For this sheet I ran PET-MAD-S 1.6 calculations in UPET 0.3.1 on 15 point defects in crystals that contain germanium. The table gives the resulting distance to the site's neighbours and change in volume per atom.

| crystal | crystal structure | defect | mean distance to neighbours (Å) | change in volume (%) |
|---|---|---|---|---|
| NiPtSiGe | Pmn2_1 | Ga-doped, cell of 32 atoms | 2.6503 | 0.621 |
| Ge2Sn2C | Cm | 12.5% In | 2.2870 | -0.051 |
| Si3Ge2C | I-4m2 | 16.7% Al | 2.3859 | 0.977 |
| Si3GeO8 | Cmmm | In-doped, cell of 24 atoms | 2.0506 | 8.324 |
| Si3Ge4Sn | P-43m | Sb-doped, cell of 32 atoms | 2.6631 | 2.122 |
| Si9Ge | Cm | 3.7% B | 2.0719 | -2.870 |
| Si8GeC7 | Pm | 7.14% As | 2.2658 | 4.586 |
| Ni4Pt3SiGe3 | P3m1 | 11.1% Sb | 2.6208 | 2.239 |
| SiGe5N8 | I-4 | 6.25% S | 2.1897 | 4.128 |
| SiGe | P-3m1 | Ga-doped, −1.2% biaxial strain in the (0001) plane, cell of 32 atoms | 2.3854 | 0.302 |
| Si5Ge7 | Cm | 10% P | 2.3916 | -0.322 |
| Pt8Si5Ge3 | Cm | 20% As | 2.6918 | 1.609 |
| TiTaSi2Ge2 | C2 | 12.5% In | 2.8350 | 2.961 |
| SiGeO4 | Cmmm | Ga-doped, cell of 24 atoms | 1.9316 | 1.630 |
| Ge7Sn | Cm | Si-doped, cell of 32 atoms | 2.4450 | -0.560 |

No clear tendency links the distance to the site's neighbours to the change in volume per atom among these crystals. Although Pt8Si5Ge3 with 20% As and Ga-doped SiGeO4 have nearly equal changes in volume per atom, 1.609 % and 1.630 %, their distances to the site's neighbours of 2.6918 Å and 1.9316 Å are clearly different. The distance to the site's neighbours is largest for TiTaSi2Ge2 with 12.5% In, with 2.8350 Å, and smallest for Ga-doped SiGeO4, with 1.9316 Å.